### Results for crystals of space group Cm: density and mean nearest-neighbour distance

For 8 crystals of space group Cm, the density and mean nearest-neighbour distance were calculated with PBE in GPAW. The results follow. Mean atomic mass is determined by the formula and was not calculated.

```
crystal    density (g/cm³)  mean atomic mass (u)  mean nearest-neighbour distance (Å)
Si3GeSnC3              4.6                  39.0                                 2.00
Zn6TeSO4               5.5                  51.3                                 2.10
MgCd5O6                5.9                  56.9                                 2.14
Si13Ge3                2.9                  36.4                                 2.38
Nb2AsP                 7.2                  72.9                                 2.56
Ni3Sn3Sb               8.5                  93.4                                 2.61
In3SbAsP               5.2                  95.4                                 2.65
Ge2Sb2Se5              5.4                  87.1                                 2.66
```

At the two ends of the range in mean nearest-neighbour distance stand Ge2Sb2Se5, with 2.66 Å, and Si3GeSnC3, with 2.00 Å. The mean atomic mass and the mean nearest-neighbour distance broadly increase together across the table. An exception is Zn6TeSO4. With a higher mean atomic mass than Si13Ge3 (51.3 u and 36.4 u), it has the smaller mean nearest-neighbour distance (2.10 Å and 2.38 Å).